We calculate the band gaps of 14 crystals of space group P1 with LDA in VASP 6.6.1, and the table below gives the results. The mean atomic mass does not come from the calculations: it follows from the formula.

```
crystal	band gap (eV)	mean atomic mass (u)
PtSn2	0.00	144
GaIn2SbAs2	0.05	95
CsCaH3	1.98	35
TiSi16	0.00	29
Si	0.00	28
Si16O	0.33	27
AlN	3.80	20
H3C2ClF4	5.15	14
BN	3.48	12
H3CCl	3.85	10
H4CN2O	3.81	8
H6CSO	3.94	7
LiH21O11	2.84	6
H	8.44	1
```

For the remaining crystals the mean band gap is 3.39 eV, while for the 3 that contain silicon it is 0.11 eV. The band gap tends to fall as the mean atomic mass rises: where the mean atomic mass is higher, the band gap is mostly smaller. H3C2ClF4 and LiH21O11 go against this tendency: H3C2ClF4 has the higher mean atomic mass (14 u against 6 u), yet its band gap is larger, 5.15 eV against 2.84 eV.